The calculations cover 8 point defects in crystals that contain silicon. They were run with PBEsol in the unnamed code. The table collects the resulting substitution energy, change in volume per atom and gap between filled and empty levels.

```
crystal     crystal structure                      defect  substitution energy (eV)  change in volume (%)  gap between filled and empty levels (eV)
MgSiO3                    R-3  Sb-doped, cell of 40 atoms                       6.7                  4.40                                     0.214
SiC               zinc blende  Mg-doped, cell of 54 atoms                       4.4                  1.27                                     0.000
Si                    diamond  Mo-doped, cell of 54 atoms                       3.2                  0.44                                     0.172
SiO2                   P3_221  Yb-doped, cell of 27 atoms                       3.2                  8.59                                     0.000
Zn2SiO4                 I-42d  In-doped, cell of 42 atoms                       1.6                  2.34                                     0.000
Zr3SiGe2N8               Imm2  Nb-doped, cell of 28 atoms                       1.4                 -0.84                                     0.000
ZnSiP2                  I-42d  Ge-doped, cell of 32 atoms                       0.4                  0.64                                     1.159
Mg2Si            antifluorite  Sn-doped, cell of 48 atoms                       0.0                  1.25                                     0.049
```

There is no clear tendency linking the change in volume per atom to the gap between filled and empty levels here.